Please find below the densities of states near the Fermi level of 7 crystals that contain copper, which I calculated with LDA in GPAW. The crystal structures had been relaxed beforehand with r2SCAN. The mean atomic mass in the table is not a result of the calculations. It follows directly from the formula.

| crystal | structure | DOS within 0.2 eV of the Fermi level (states/eV per atom) | mean atomic mass (u) |
|---|---|---|---|
| InCu3AuBi | P-6m2 | 0.298 | 118.6 |
| SrCu2Ge2 | I4/mmm | 0.321 | 72.0 |
| In2NiCu4Ag | Pm | 0.386 | 81.3 |
| Cu5AgSn2 | Pmm2 | 0.251 | 82.9 |
| Ni3Cu3Sb2 | Pmm2 | 0.528 | 76.3 |
| Cu2PS4 | I-42m | 0.929 | 40.9 |
| ZnCu2PbSe4 | I-42m | 0.303 | 89.4 |

The mean atomic mass and the density of states near the Fermi level tend to move in opposite directions: crystals with a higher mean atomic mass mostly show a lower density of states near the Fermi level. An exception can be seen in InCu3AuBi, whose mean atomic mass (118.6 u) is higher than that of Cu5AgSn2 (82.9 u), while its density of states near the Fermi level (0.298 states/eV per atom) is higher than that of Cu5AgSn2 (0.251 states/eV per atom). In the table, Cu2PS4 has the highest density of states near the Fermi level and Cu5AgSn2 the lowest density of states near the Fermi level, with values of 0.929 states/eV per atom and 0.251 states/eV per atom respectively.